Point defects in crystals that contain boron: maximum gap near the Fermi level and outward shift of the neighbours

Listed below are the maximum gap near the Fermi level and outward shift of the neighbours of 8 point defects in crystals that contain boron. The numbers come from calculations with PBEsol as the method and GPAW as the code.

```
crystal    crystal structure                                                                                    defect  max. gap near the Fermi level (eV)  mean outward shift of neighbours (Å)
B2PN                    P3m1                                                         N-on-P antisite, cell of 36 atoms                                 0.6                                 -0.21
AlBN2                   P3m1  B-on-Al antisite (site 2 of 2), −2% biaxial strain in the (0001) plane, cell of 32 atoms                                 3.4                                 -0.19
CsBC7                   Amm2                                                              Cs vacancy, cell of 35 atoms                                 0.5                                 -0.03
MgTiB2O6                 R-3                                                       Mg-on-Ti antisite, cell of 40 atoms                                 2.7                                  0.10
B3SbAs2                 P3m1                                         Sb-on-As antisite (site 1 of 2), cell of 24 atoms                                 0.6                                  0.11
K3Na3B2S6                P-1                                           B-on-S antisite (site 1 of 3), cell of 28 atoms                                 0.7                                  0.23
BAs              zinc blende                                                        As-on-B antisite, cell of 54 atoms                                 0.4                                  0.31
RbMgBO3             P6_3/mmc                                                              Mg vacancy, cell of 35 atoms                                 4.4                                  0.50
```

The largest outward shift of the neighbours in this set belongs to the Mg vacancy in RbMgBO3 (0.50 Å) and the smallest to the N-on-P antisite in B2PN (-0.21 Å). The outward shift of the neighbours and the maximum gap near the Fermi level show no clear relation in this table.